Calculated minimum direct gap and volume per atom for crystals that contain titanium

This table covers 10 crystals that contain titanium and gives minimum direct gap and volume per atom for each. The values come from TPSS calculations run in VASP.

| crystal | structure | minimum direct gap (eV) | volume per atom (Å³) |
|---|---|---|---|
| KLaTiO4 | P4/nmm | 2.6 | 14.426 |
| Zr2TiPb3O9 | Pm | 2.7 | 14.038 |
| TiSn2Pb3O9 | Pm | 2.2 | 13.465 |
| BaSrHfTiO6 | F-43m | 2.6 | 13.364 |
| ZrTiPb2O6 | Fm-3m | 2.5 | 13.355 |
| SrCaZrTiO6 | F-43m | 2.5 | 13.016 |
| BaTiO3 | P4mm | 2.1 | 13.002 |
| Ca2ZrTiO6 | Fm-3m | 2.6 | 12.818 |
| HfTiGe2O6 | Fm-3m | 1.8 | 12.503 |
| TiSiO4 | Cmmm | 1.1 | 9.256 |

- The minimum direct gap of Zr2TiPb3O9 is the largest here, at 2.7 eV. That of TiSiO4 is the smallest, at 1.1 eV.
- Crystals with a larger minimum direct gap tend to have a larger volume per atom.
- Compare Ca2ZrTiO6 with TiSn2Pb3O9. The minimum direct gap is 2.6 eV for Ca2ZrTiO6 and 2.2 eV for TiSn2Pb3O9. The volume per atom is 12.818 Å³ and 13.465 Å³. So Ca2ZrTiO6 has the larger minimum direct gap and yet the smaller volume per atom.
- The crystals that contain zirconium, 4 of them, have a mean minimum direct gap of 2.6 eV. For those that do not, it is 2.1 eV.